**Band gaps in crystals of three elements**

Below you find the band gaps of 11 crystals of three elements. None of these values were measured. They were calculated with HSE06 in VASP. All structures had been relaxed in advance. That relaxation used r2SCAN, a different method. The average atomic mass is given for reference. It follows from the formula of each crystal.

| crystal | structure | band gap (eV) | mean atomic mass (u) |
|---|---|---|---|
| MgMoN2 | P3m1 | 0.00 | 37.07 |
| BaCu4As2 | R-3m | 0.00 | 77.34 |
| Mo3PbO8 | Immm | 0.00 | 51.92 |
| Mg3CuO4 | Pm-3m | 0.00 | 25.06 |
| CdHg3Te4 | P-43m | 0.30 | 153.07 |
| Ge4TeS3 | R-3m | 0.35 | 64.29 |
| Cd4Te3S | P-43m | 1.43 | 108.06 |
| CuBiO2 | Immm | 1.65 | 76.13 |
| Al6As5P | P3m1 | 2.36 | 47.29 |
| ZnSiCl6 | P-3 | 2.97 | 38.27 |
| HfSi3O8 | C2/m | 5.28 | 32.56 |

The band gap does not rise or fall in any clear way with the mean atomic mass. For these crystals, the two seem unrelated.